Crystals with the wurtzite structure: calculated volume per atom, lattice parameter c and formation energy

This table gathers calculated values of volume per atom, lattice parameter c and formation energy for 16 crystals with the wurtzite structure. The calculations used PET-OMat-S and were run in UPET.

| crystal | volume per atom (Å³) | c (Å) | formation energy (eV/atom) |
|---|---|---|---|
| MoN | 11.8 | 6.24 | -0.2688 |
| GeC | 12.2 | 5.34 | 0.3726 |
| TaN | 13.2 | 6.06 | -0.7533 |
| HfN | 14.8 | 5.76 | -1.4209 |
| SnC | 16.4 | 5.87 | 0.7426 |
| BeSe | 17.4 | 6.02 | -0.8041 |
| CuCl | 19.7 | 6.29 | -0.5208 |
| BeTe | 22.7 | 6.57 | -0.3756 |
| VSe | 23.9 | 6.91 | -0.2653 |
| CrSe | 24.6 | 6.78 | -0.1657 |
| PtTe | 27.4 | 7.22 | -0.1127 |
| HgSe | 30.9 | 7.25 | -0.1932 |
| CdSb | 33.7 | 8.57 | 0.1545 |
| MgTe | 34.5 | 7.49 | -0.8821 |
| CdTe | 36.4 | 7.67 | -0.4608 |
| BiSb | 41.4 | 6.64 | 0.1333 |

As a general tendency, the lattice parameter c is larger in crystals whose volume per atom is larger. An exception appears for BiSb and HgSe, where BiSb has the larger volume per atom (41.4 Å³ against 30.9 Å³) but a smaller lattice parameter c (6.64 Å against 7.25 Å). The 3 crystals that contain nitrogen have a mean lattice parameter c of 6.02 Å, compared with 6.82 Å for the rest. Among these crystals, CdSb has the largest lattice parameter c (8.57 Å) and GeC the smallest (5.34 Å).